Crystals that contain copper: mean nearest-neighbour distance, formation energy and density

The workflow computed mean nearest-neighbour distance, formation energy and density for 10 crystals that contain copper. It used PBEsol as the method and VASP as the program. The results are collected in the following table. Unlike the other values, the mean atomic mass requires no calculation. The formula determines it.

| crystal | structure | mean nearest-neighbour distance (Å) | mean atomic mass (u) | formation energy (eV/atom) | density (g/cm³) |
|---|---|---|---|---|---|
| Sc2CuSiN4 | P-6m2 | 1.942 | 29.70 | -0.830 | 4.3 |
| ZnCu3SiSn3P8 | C2 | 2.300 | 55.50 | -0.071 | 4.6 |
| CdCuS2 | P3m1 | 2.337 | 60.02 | -0.322 | 4.9 |
| LiCu7O4 | C2/m | 1.824 | 42.98 | -0.590 | 5.7 |
| ScIn3Cu4O8 | C2/m | 1.908 | 48.22 | -1.489 | 6.0 |
| Sc4CuRu3 | Im-3m | 2.750 | 68.32 | -0.481 | 7.1 |
| AlNiCu2 | R3m | 2.472 | 53.19 | -0.103 | 7.4 |
| TiNi2Cu | Heusler | 2.481 | 57.20 | -0.300 | 8.1 |
| Al3CuIrMo3 | P3m1 | 2.565 | 78.07 | -0.088 | 8.4 |
| Ti2TaCu3 | P3m1 | 2.649 | 77.89 | 0.159 | 9.0 |

In this table, a larger mean nearest-neighbour distance tends to go with a higher density. The tendency has exceptions. Compare Sc2CuSiN4 with LiCu7O4. The mean nearest-neighbour distance is 1.942 Å for Sc2CuSiN4 and 1.824 Å for LiCu7O4, so it is larger for Sc2CuSiN4. The density is 4.3 g/cm³ for Sc2CuSiN4 and 5.7 g/cm³ for LiCu7O4, which is lower for Sc2CuSiN4.

The comparison of ZnCu3SiSn3P8 with ScIn3Cu4O8 gives another exception. ZnCu3SiSn3P8 reaches the larger mean nearest-neighbour distance of the two, with 2.300 Å for ZnCu3SiSn3P8 and 1.908 Å for ScIn3Cu4O8. For density, the value of ZnCu3SiSn3P8 is lower, with 4.6 g/cm³ for ZnCu3SiSn3P8 and 6.0 g/cm³ for ScIn3Cu4O8. The density ranges from 4.3 g/cm³ for Sc2CuSiN4 to 9.0 g/cm³ for Ti2TaCu3.